## Calculated values of effective electron mass, effective hole mass and minimum direct gap for crystals of four elements

The effective electron mass, effective hole mass and minimum direct gap of 14 crystals of four elements were computed at the PBE level with CP2K. The table below gives the results. All structures were taken from prior relaxations with PBEsol. The mean atomic mass in the table was not a calculated result but followed from the formula.

```json
[
  {"crystal": "YScGaN3 (Imm2)", "electron mass (mₑ)": 0.35, "mean atomic mass (u)": 40.93, "hole mass (mₑ)": 0.6, "minimum direct gap (eV)": 1.61},
  {"crystal": "Al2In3SbAs4 (Cm)", "electron mass (mₑ)": 0.03, "mean atomic mass (u)": 81.99, "hole mass (mₑ)": 0.1, "minimum direct gap (eV)": 0.36},
  {"crystal": "Li2TaNbO6 (C2)", "electron mass (mₑ)": 1.71, "mean atomic mass (u)": 38.37, "hole mass (mₑ)": 1.5, "minimum direct gap (eV)": 3.90},
  {"crystal": "HfTiPb2O6 (Fm-3m)", "electron mass (mₑ)": 0.79, "mean atomic mass (u)": 73.68, "hole mass (mₑ)": 0.4, "minimum direct gap (eV)": 2.49},
  {"crystal": "Sc2GaBiN4 (C2/m)", "electron mass (mₑ)": 0.83, "mean atomic mass (u)": 53.08, "hole mass (mₑ)": 0.5, "minimum direct gap (eV)": 1.77},
  {"crystal": "ZnGa2Se2S2 (C2)", "electron mass (mₑ)": 0.18, "mean atomic mass (u)": 60.98, "hole mass (mₑ)": 0.3, "minimum direct gap (eV)": 1.83},
  {"crystal": "CaHf2PbO6 (Amm2)", "electron mass (mₑ)": 0.72, "mean atomic mass (u)": 70.03, "hole mass (mₑ)": 0.6, "minimum direct gap (eV)": 3.32},
  {"crystal": "HfFe2MoSb2 (R3m)", "electron mass (mₑ)": 0.39, "mean atomic mass (u)": 104.94, "hole mass (mₑ)": 1.7, "minimum direct gap (eV)": 0.44},
  {"crystal": "Li2Ta2PbO7 (I4/mmm)", "electron mass (mₑ)": 0.46, "mean atomic mass (u)": 57.91, "hole mass (mₑ)": 1.0, "minimum direct gap (eV)": 2.97},
  {"crystal": "CaInTlN2 (Cm)", "electron mass (mₑ)": 0.07, "mean atomic mass (u)": 77.46, "hole mass (mₑ)": 0.5, "minimum direct gap (eV)": 0.35},
  {"crystal": "MgScGaO4 (R3m)", "electron mass (mₑ)": 0.42, "mean atomic mass (u)": 29.00, "hole mass (mₑ)": 1.4, "minimum direct gap (eV)": 3.34},
  {"crystal": "Zn2In2CdO6 (R3m)", "electron mass (mₑ)": 0.12, "mean atomic mass (u)": 51.71, "hole mass (mₑ)": 1.0, "minimum direct gap (eV)": 0.42},
  {"crystal": "MgGa2Se2S2 (C2)", "electron mass (mₑ)": 0.21, "mean atomic mass (u)": 55.12, "hole mass (mₑ)": 0.5, "minimum direct gap (eV)": 2.24},
  {"crystal": "Y2ScInN4 (Cm)", "electron mass (mₑ)": 0.37, "mean atomic mass (u)": 49.20, "hole mass (mₑ)": 0.6, "minimum direct gap (eV)": 1.35}
]
```

A larger effective electron mass tended to go with a larger minimum direct gap. Sc2GaBiN4 (effective electron mass 0.83 mₑ, minimum direct gap 1.77 eV) and MgScGaO4 (effective electron mass 0.42 mₑ, minimum direct gap 3.34 eV) did not fit: the crystal with the larger effective electron mass had the smaller minimum direct gap.